# Crystals of space group Fmm2 compared by Young's modulus, density and lattice parameter b

Here we look at 9 crystals of space group Fmm2. For each one, the table gives the Young's modulus, density and lattice parameter b, calculated with GFN1-xTB using tblite.

```
crystal	Young's modulus (GPa)	density (g/cm³)	b (Å)
Al2Ga2AsP3	88.3	3.41	7.94
Si3Ge	83.0	2.75	9.66
Al2Ga5InSb2P6	81.8	4.15	8.15
Al2Ga2As3P	81.1	4.15	8.00
Si9Ge2Sn	79.4	2.96	11.99
Si4GeSn3	72.5	4.38	8.45
Si2Ge3Sn3	67.5	4.92	8.49
Si2Ge4SnPb	64.6	5.25	8.50
SiSn3	42.2	4.97	10.77
```

The highest Young's modulus belongs to Al2Ga2AsP3 (88.3 GPa), and the lowest to SiSn3 (42.2 GPa). Crystals with a higher Young's modulus mostly have a lower density. Here is one case that does not fit: the Young's modulus is 81.8 GPa for Al2Ga5InSb2P6 and 79.4 GPa for Si9Ge2Sn, while the density is 4.15 g/cm³ for Al2Ga5InSb2P6 and 2.96 g/cm³ for Si9Ge2Sn, so Al2Ga5InSb2P6 has the higher density of the two. The Young's modulus is almost equal for Si3Ge (83.0 GPa) and Al2Ga5InSb2P6 (81.8 GPa). Their density, however, differs clearly, with 2.75 g/cm³ for Si3Ge and 4.15 g/cm³ for Al2Ga5InSb2P6.